Table of substitution energy and distance to the site's neighbours for lutetium-doped crystals

For 7 lutetium-doped crystals, the substitution energy and distance to the site's neighbours were calculated with PBEsol in the unnamed code and are given in the table.

| crystal | crystal structure | defect | substitution energy (eV) | mean distance to neighbours (Å) |
|---|---|---|---|---|
| IrO2 | P4_2/mnm | Lu-doped, cell of 24 atoms | −5.7 | 2.11 |
| Cu2ZnSnS4 | I-4 | Lu-doped, cell of 32 atoms | −2.7 | 2.52 |
| InP | zinc blende | Lu-doped, cell of 32 atoms | −1.2 | 2.62 |
| NbN | WC type | Lu-doped, cell of 36 atoms | 0.7 | 2.29 |
| TiN | rock salt | Lu-doped, cell of 32 atoms | 0.8 | 2.19 |
| CaCdC2O6 | R-3 | Lu-doped, cell of 40 atoms | 1.0 | 2.23 |
| TiO2 | P4_2/mnm | Lu-doped, cell of 24 atoms | 1.5 | 2.15 |

No clear relation between the substitution energy and the distance to the site's neighbours is seen in this table. Among the crystals listed, the substitution energy is highest for Lu-doped TiO2 at 1.5 eV and lowest for Lu-doped IrO2 at −5.7 eV. The defects are neutral, and their energies refer to atoms exchanged with the pure elements.